# Calculated band gap, formation energy, Young's modulus and volume per atom for crystals that contain strontium

Using the unnamed code with PBEsol, we calculated the band gap, formation energy, Young's modulus and volume per atom of 11 crystals that contain strontium. The table summarises these values.

```
crystal        structure  band gap (eV)  formation energy (eV/atom)  Young's modulus (GPa)  volume per atom (Å³)
BaSrZrTiO6         F-43m            2.4                      -3.293                    252                  13.2
Sr2ScMnO5F          Pmmm            0.0                      -2.887                    226                  12.2
Sr3Ti2RuO9         P-3m1            0.0                      -2.814                    269                  11.8
SrTi2GeO6         P4/mmm            2.0                      -2.660                    247                  11.5
SrTaNO2           Pmc2_1            1.1                      -2.496                    238                  13.1
BaSrCu2S2F2         P4mm            1.6                      -2.113                     90                  17.2
SrPt2Si           P6_222            0.0                      -0.965                    104                  19.9
SrZrNi4P4           C2/m            0.0                      -0.920                    225                  13.7
Ba2SrCaAg4Bi4       C2/m            0.0                      -0.636                     62                  29.4
SrCa                Pmma            0.0                       0.015                     21                  46.3
Sr3Ca4La           Im-3m            0.0                       0.072                     24                  43.0
```

- There is a general tendency for the Young's modulus to be lower in crystals whose volume per atom is larger.
- Compare BaSrZrTiO6 with Sr2ScMnO5F. Although the volume per atom of BaSrZrTiO6 (13.2 Å³) is larger than that of Sr2ScMnO5F (12.2 Å³), the Young's modulus of BaSrZrTiO6 (252 GPa) is higher than that of Sr2ScMnO5F (226 GPa).
- Averaged over the 3 crystals that contain calcium, the Young's modulus is 36 GPa, compared with 206 GPa for the remaining crystals.
- The highest Young's modulus in the table belongs to Sr3Ti2RuO9 (269 GPa). The lowest Young's modulus belongs to SrCa (21 GPa).